## Sheets that contain selenium: calculated band gap, electron affinity and ionisation energy

Calculated band gap, electron affinity and ionisation energy are given below for 6 sheets that contain selenium. All values were obtained with RPBE+D3 using GPAW 26.7.0. Before these calculations, the structures had been relaxed using PBE+D3(BJ).

```
crystal,form,band gap (eV),electron affinity (eV),ionisation energy (eV)
Al2SeS,2 layers,1.70,3.887,5.6
BiSb3Te4Se2,single layer,0.82,3.902,4.7
Sb2Se3,single layer,0.90,3.967,4.9
GaInSe2,4 layers,0.96,4.053,5.0
SnSe2,4 layers,0.66,5.130,5.8
SnSeS,2 layers,0.88,5.184,6.1
```

On the whole, the electron affinity tends to be larger where the ionisation energy is higher. The tendency does not hold for Al2SeS and Sb2Se3. Although Al2SeS has a higher ionisation energy (5.6 eV, against 4.9 eV for Sb2Se3), its electron affinity of 3.887 eV is smaller than the 3.967 eV of Sb2Se3. Of the crystals listed, SnSeS has the highest ionisation energy (6.1 eV) and BiSb3Te4Se2 the lowest (4.7 eV).